Using VASP with PBEsol, change in volume per atom and distance to the site's neighbours were computed for 18 point defects in crystals that contain gallium, and these values make up the table below.

<table>
<tr><th>crystal</th><th>crystal structure</th><th>defect</th><th>change in volume (%)</th><th>mean distance to neighbours (Å)</th></tr>
<tr><td>Ga2AsP</td><td>P-4m2</td><td>25% N</td><td>-5.94</td><td>2.098</td></tr>
<tr><td>Al3Ga5N8</td><td>Cm</td><td>Cd-doped, cell of 32 atoms</td><td>2.23</td><td>2.155</td></tr>
<tr><td>GaAlN2</td><td>P3m1</td><td>P-doped, cell of 36 atoms</td><td>3.89</td><td>2.212</td></tr>
<tr><td>AlGa3In2N6</td><td>P3m1</td><td>4.17% Ge</td><td>3.43</td><td>2.280</td></tr>
<tr><td>Ga4GeO8</td><td>C2/m</td><td>25% Pb</td><td>11.58</td><td>2.301</td></tr>
<tr><td>GaAs</td><td>wurtzite</td><td>5.56% Fe</td><td>-0.79</td><td>2.335</td></tr>
<tr><td>Ga3As2P</td><td>P6_3mc</td><td>Zn-doped, cell of 36 atoms</td><td>-0.36</td><td>2.410</td></tr>
<tr><td>Al3Ga4As6P</td><td>R3m</td><td>8.33% Ge</td><td>0.42</td><td>2.483</td></tr>
<tr><td>GaInAsP</td><td>P3m1</td><td>Si-doped, cell of 32 atoms</td><td>-0.57</td><td>2.492</td></tr>
<tr><td>AlGa4P5</td><td>I-4m2</td><td>20% Ge</td><td>2.84</td><td>2.503</td></tr>
<tr><td>GaInP2</td><td>I-42d</td><td>Sn-doped, cell of 32 atoms</td><td>2.26</td><td>2.540</td></tr>
<tr><td>Al3Ga3Sb2P4</td><td>Pmm2</td><td>16.7% Ge</td><td>0.30</td><td>2.547</td></tr>
<tr><td>AlGaBiAs</td><td>I2_12_12_1</td><td>12.5% Si, +2% biaxial strain in the (001) plane</td><td>-0.23</td><td>2.579</td></tr>
<tr><td>Al3GaSb4</td><td>R3m</td><td>8.33% Zn</td><td>-0.49</td><td>2.608</td></tr>
<tr><td>Al4Ga2As5P</td><td>P3m1</td><td>25% Hg</td><td>1.47</td><td>2.622</td></tr>
<tr><td>Al2Ga3Sb5</td><td>R3m</td><td>Hg-doped, cell of 30 atoms</td><td>0.79</td><td>2.747</td></tr>
<tr><td>GaInSb2</td><td>P3m1</td><td>25% Te</td><td>2.83</td><td>2.762</td></tr>
<tr><td>AlGaSbAs</td><td>Pm</td><td>25% Sn</td><td>3.71</td><td>2.771</td></tr>
</table>

If the crystals are sorted by change in volume per atom, the distance to the site's neighbours column does not follow in any clear way. Averaged over the 8 crystals that contain arsenic, the change in volume per atom comes to -0.29 %, compared with 2.97 % for the rest. At the top of the range stands Ga4GeO8 with 25% Pb, with a change in volume per atom of 11.58 %. At the bottom stands Ga2AsP with 25% N, with -5.94 %.